### Mean nearest-neighbour distance and band gap of crystals that contain zinc

Here are calculated values for 12 crystals that contain zinc, covering mean nearest-neighbour distance and band gap, obtained with r2SCAN using VASP.

```
crystal,mean nearest-neighbour distance (Å),band gap (eV)
ZnGe3O7 (C2),1.78,2.947
MgZnO2 (Cmmm),1.95,2.583
Mg2ZnCdO4 (R-3m),2.15,2.405
Mg3Zn4HgS8 (R3m),2.37,2.299
ZnIn2Se4 (I-42m),2.51,1.346
Mn3ZnTe4 (P-43m),2.70,0.495
ZnCdO2 (I4_1/amd),2.10,0.452
La2Zn6Sn3 (P-62m),2.76,0.000
LaZnNi (P-62m),2.74,0.000
ZnAgAuGeTe4 (I-4),2.67,0.000
ZnCd3Te4 (Cmmm),2.84,0.000
ZnSn2Pb2Te5 (P4mm),3.04,0.000
```

Averaged over the 3 entries that contain magnesium, the band gap is 2.429 eV, while the remaining crystals average 0.582 eV. Crystals with a larger mean nearest-neighbour distance tend to have a smaller band gap, though the trend is not strict. One pair that goes against the trend is Mg3Zn4HgS8 and ZnCdO2. The mean nearest-neighbour distance is 2.37 Å for Mg3Zn4HgS8 and 2.10 Å for ZnCdO2, while the band gap is 2.299 eV and 0.452 eV, so the band gap of Mg3Zn4HgS8 is larger despite its larger mean nearest-neighbour distance.